### Results for point defects in crystals that contain aluminium: maximum atomic spin moment and maximum gap near the Fermi level

Calculations with LDA, carried out in CP2K 2026.2, provide the maximum atomic spin moment and maximum gap near the Fermi level of the 11 point defects in crystals that contain aluminium listed below.

```
crystal     crystal structure                                                               defect  max. spin moment of an atom (μB)  max. gap near the Fermi level (eV)
GaAlN2                  P-4m2                                           Si-doped, cell of 32 atoms                               0.5                                0.89
AlP               zinc blende                                                             6.25% Br                               0.0                                1.05
Al2PBrCl2                P2/m                                           Zr-doped, cell of 24 atoms                               0.8                                1.27
AlGaIn2O6               P-6m2                                           Zn-doped, cell of 40 atoms                               0.1                                1.68
Ga3AlN4                  Cmm2  Al vacancy, +1% biaxial strain in the (110) plane, cell of 31 atoms                               0.7                                1.75
ZnAl2S4                   I-4                                                               10% Ge                               0.2                                1.78
AlBN2                       –                                    Ge-doped, sheet, cell of 32 atoms                               0.4                                2.01
ScAl5N6                    R3                                           Pb-doped, cell of 48 atoms                               0.3                                2.22
GaAl3N4                 P-43m                                         Al vacancy, cell of 31 atoms                               0.7                                2.63
LaScAlBiO6                 R3                                           Zn-doped, cell of 40 atoms                               0.1                                2.88
ScZnAlO4                 Imma                                  Zn-on-Sc antisite, cell of 28 atoms                               0.1                                2.94
```

The largest maximum atomic spin moment in the table belongs to Zr-doped Al2PBrCl2 (0.8 μB). The smallest belongs to AlP with 6.25% Br (0.0 μB). From these data, no systematic connection between maximum atomic spin moment and maximum gap near the Fermi level can be identified. A mean maximum atomic spin moment of 0.1 μB is obtained for the 3 crystals that contain oxygen, against 0.5 μB for all others.